The table below collects the band gap and ionisation energy for 7 films that contain oxygen, computed with LDA in SIESTA 5.4.2. For the structures, we used ones already relaxed with PBEsol, a separate method from the one used here.

```
crystal       crystal structure    film  band gap (eV)  ionisation energy (eV)
CsNa3O2(100)               C2/m  20.1 Å            1.3                     2.7
SrNiO2(001)                Cmcm   7.4 Å            0.1                     3.2
ZrO2(100)              P4_2/nmc   5.4 Å            2.5                     4.9
ZrTiO4(001)                C2/m  14.4 Å            2.5                     6.3
MgSiO3(001)                C2/m   5.5 Å            2.8                     6.7
SiGeO4(010)              P2_1/c   6.5 Å            2.9                     8.7
GeO2(101)                rutile   4.8 Å            3.4                     9.1
```

Nothing in the table has an ionisation energy above that of GeO2(101), 9.1 eV, or below that of CsNa3O2(100), 2.7 eV. There's a trend here: go to a higher ionisation energy and the band gap tends to be larger too. Not every pair fits. With 3.2 eV, SrNiO2(001) has a higher ionisation energy than CsNa3O2(100) (2.7 eV), and still its band gap of 0.1 eV is smaller than that of CsNa3O2(100), 1.3 eV.